This table summarizes work function, density of states near the Fermi level and net spin moment per atom of 11 films that contain cobalt, as computed at the PBE level with GPAW. Geometry relaxation had been carried out with PBEsol before these calculations.

| crystal | crystal structure | film | work function (eV) | DOS within 0.2 eV of the Fermi level (states/eV per atom) | net moment per atom (μB) |
|---|---|---|---|---|---|
| FeCoB(110) | Fmmm | 3.6 Å | 4.0 | 0.8 | 1.1 |
| Fe2Co3Si4(111) | – | 9 Å, Fe at the surface | 4.0 | 0.4 | 0.7 |
| CoCu(11-20) | R-3m | 8.6 Å | 3.9 | 1.0 | 0.8 |
| Co5Ir2(110) | – | 9 Å, Ir at the surface | 5.1 | 1.3 | 1.2 |
| InFeCo2(110) | Heusler | 6.2 Å | 4.4 | 0.9 | 1.3 |
| MnCo(110) | CsCl type | 9.9 Å | 4.7 | 1.1 | 2.0 |
| Co3Ag(100) | Pmmn | 6.2 Å | 4.8 | 1.0 | 1.3 |
| CoCu3(111) | Cu3Au type | 6.1 Å | 4.8 | 1.0 | 0.3 |
| MnBe2Co(110) | Heusler | 3.7 Å | 4.5 | 0.6 | 1.0 |
| CoPd(11-20) | – | 8 Å, Pd at the surface | 4.6 | 1.1 | 1.1 |
| Co3W2Si4(111) | – | 9 Å, W at the surface | 4.3 | 0.5 | 0.1 |

Across the set, work function spans 3.9 eV (CoCu(11-20)) to 5.1 eV (Co5Ir2(110)). Crystals with a higher density of states near the Fermi level tend to have a larger work function as well. This does not hold for CoCu(11-20) and MnBe2Co(110): CoCu(11-20) has the higher density of states near the Fermi level (1.0 states/eV per atom against 0.6 states/eV per atom), but its work function is smaller (3.9 eV against 4.5 eV).